Density, mean nearest-neighbour distance and minimum direct gap for a set of crystals of two elements

The table lists the density, mean nearest-neighbour distance and minimum direct gap of 6 crystals of two elements, calculated with PBEsol+D4 in the unnamed code. The mean atomic mass in the table is not a result of the calculations. It follows directly from the chemical formula.

\begin{tabular}{lrrrr}
\hline
crystal & density (g/cm³) & mean nearest-neighbour distance (Å) & minimum direct gap (eV) & mean atomic mass (u) \\
\hline
AlAs (zinc blende) & 3.8 & 2.4431 & 2.04 & 51.0 \\
MgSe (zinc blende) & 3.3 & 2.5565 & 2.59 & 51.6 \\
CaO (rock salt) & 3.5 & 2.3750 & 3.91 & 28.0 \\
AlSb (wurtzite) & 4.3 & 2.6463 & 1.01 & 74.4 \\
MgSe (NiAs type) & 4.3 & 2.7104 & 2.49 & 51.6 \\
SrC2 (I4/mmm) & 3.4 & 1.7505 & 2.23 & 37.2 \\
\hline
\end{tabular}

Across the table, the mean nearest-neighbour distance spans from 1.7505 Å for SrC2 up to 2.7104 Å for MgSe (NiAs type). In most cases, the crystals with the higher mean atomic mass also have the larger mean nearest-neighbour distance. A departure from this pattern appears for AlSb and MgSe (NiAs type). The mean atomic mass is higher for AlSb (74.4 u) than for MgSe (NiAs type) (51.6 u), yet the mean nearest-neighbour distance is smaller for AlSb (2.6463 Å) than for MgSe (NiAs type) (2.7104 Å).